Calculations with HSE06 in the unnamed code gave the volume per atom, band gap, density and effective hole mass of 11 crystals that contain phosphorus, which are listed in the table.

| crystal | structure | volume per atom (Å³) | band gap (eV) | density (g/cm³) | hole mass (mₑ) |
|---|---|---|---|---|---|
| Cu3P | ReO3 type | 21.377 | 1.4 | 4.3 | 0.71 |
| Cd2Ge2AsP3 | C2 | 23.164 | 1.4 | 4.8 | 0.18 |
| Al3AgP2Te2 | P-4m2 | 25.205 | 1.2 | 4.2 | 0.61 |
| Al6SbAs4P | P3m1 | 23.505 | 1.2 | 3.6 | 0.29 |
| Zn3SiGe2P6 | C2 | 19.720 | 1.1 | 3.9 | 0.25 |
| Al5Ga3As4P4 | Cm | 22.204 | 1.1 | 3.6 | 0.24 |
| AlIn5As3P3 | P3m1 | 26.104 | 1.1 | 4.9 | 0.17 |
| Al3GaAs2P2 | P-1 | 22.281 | 1.0 | 3.4 | 0.21 |
| ZnGeP2 | P-4m2 | 20.073 | 0.9 | 4.1 | 0.22 |
| AlGa3Sb3P | Pmm2 | 26.643 | 0.8 | 4.9 | 0.13 |
| Cd2Ge2As3P | C2 | 24.582 | 0.7 | 5.3 | 0.11 |

The effective hole mass ranged from 0.11 mₑ for Cd2Ge2As3P to 0.71 mₑ for Cu3P. In most pairs of crystals, the one with the larger band gap also had the larger effective hole mass. Cd2Ge2AsP3 and Zn3SiGe2P6 did not fit this. The band gap of Cd2Ge2AsP3 was larger (1.4 eV against 1.1 eV), but its effective hole mass, 0.18 mₑ, was smaller than the 0.25 mₑ of Zn3SiGe2P6. The 6 crystals that contain arsenic averaged 0.20 mₑ in effective hole mass, while all other crystals averaged 0.38 mₑ.